## Computed outward shift of the neighbours and maximum shift of a host atom of point defects in crystals that contain arsenic

Calculations with PET-OMat-S+D3(BJ), performed in UPET 0.3.1, yield the outward shift of the neighbours and maximum shift of a host atom of the 10 point defects in crystals that contain arsenic listed below.

```
crystal,crystal structure,defect,mean outward shift of neighbours (Å),max. shift of a host atom (Å)
Mg2ZnAsP,P3m1,"P vacancy, cell of 29 atoms",-0.027,0.328
Ga3InAs4,Amm2,"As vacancy (next to 4 Ga), cell of 31 atoms",-0.046,0.654
Ga2AsP,P-4m2,"P vacancy, cell of 31 atoms",-0.160,0.676
Al5AsP4,R3m,"P vacancy (site 1 of 4), cell of 29 atoms",-0.180,0.249
Al2In2AsP3,Cm,"P vacancy (next to 1 Al and 3 In), +0.5% biaxial strain in the (001) plane, cell of 47 atoms",-0.180,0.332
GaIn4As3P2,R3m,"As vacancy (site 2 of 3), cell of 29 atoms",-0.185,0.945
AlGa4As5,R3m,"Ga vacancy (site 1 of 4), cell of 29 atoms",-0.258,0.345
AlAs,wurtzite,"As vacancy, cell of 47 atoms",-0.261,0.300
Al2In3SbAs4,R3m,"As vacancy (site 2 of 4), cell of 29 atoms",-0.367,0.450
AlInSbAs,R3m,"In vacancy, cell of 27 atoms",-0.388,0.422
```

Of all crystals listed, the P vacancy in Mg2ZnAsP has the largest outward shift of the neighbours (-0.027 Å) and the In vacancy in AlInSbAs the smallest (-0.388 Å). Within this table, the outward shift of the neighbours and the maximum shift of a host atom show no clear relation. Of the crystals listed, 6 contain aluminium. Their mean outward shift of the neighbours is -0.272 Å, while that of the others is -0.104 Å.